The volume per atom and density given here for 14 crystals of space group C2/m were obtained by calculation, with PBEsol as the method and Quantum ESPRESSO as the code. The mean atomic mass is taken from the chemical formula and does not depend on the calculations.

| crystal | volume per atom (Å³) | density (g/cm³) | mean atomic mass (u) |
|---|---|---|---|
| Ti6CN5 | 9.39 | 5.4 | 30.8 |
| ZrPdTe4 | 26.29 | 7.5 | 118.0 |
| LiInO | 16.23 | 4.7 | 45.9 |
| TiMo5N6 | 9.70 | 8.7 | 51.0 |
| ZrTi6N7 | 9.68 | 5.8 | 34.0 |
| LaSc6InN8 | 12.27 | 5.4 | 39.7 |
| LiIn2CuF8 | 13.00 | 4.8 | 37.7 |
| W5Te8 | 23.25 | 10.7 | 149.2 |
| V2W3 | 14.62 | 14.8 | 130.7 |
| Pb3Te2Se | 31.60 | 8.4 | 159.3 |
| HfTi5N6 | 9.71 | 7.2 | 41.8 |
| GeSn3O8 | 11.49 | 6.7 | 46.4 |
| Al8Si3C3 | 15.45 | 2.6 | 24.0 |
| Hf4CN3 | 11.59 | 13.8 | 96.0 |

Comparing the columns shows that a higher mean atomic mass mostly accompanies a higher density, even if the pattern has exceptions. One exception is ZrTi6N7 compared with LiInO. Although the density of ZrTi6N7 is higher, at 5.8 g/cm³ against 4.7 g/cm³, its mean atomic mass of 34.0 u is lower than the 45.9 u of LiInO.

That LiInO is less dense than ZrTi6N7 while having the heavier atoms is explained entirely by the space per atom. In LiInO it is 16.23 Å³, in ZrTi6N7 it is 9.68 Å³, and density is the mean atomic mass over the volume per atom. If the crystals that contain indium are taken separately, their 3 values of density average 5.0 g/cm³, whereas the others average 8.3 g/cm³. Of the crystals in the table, V2W3 has the highest density, at 14.8 g/cm³, and Al8Si3C3 the lowest density, at 2.6 g/cm³.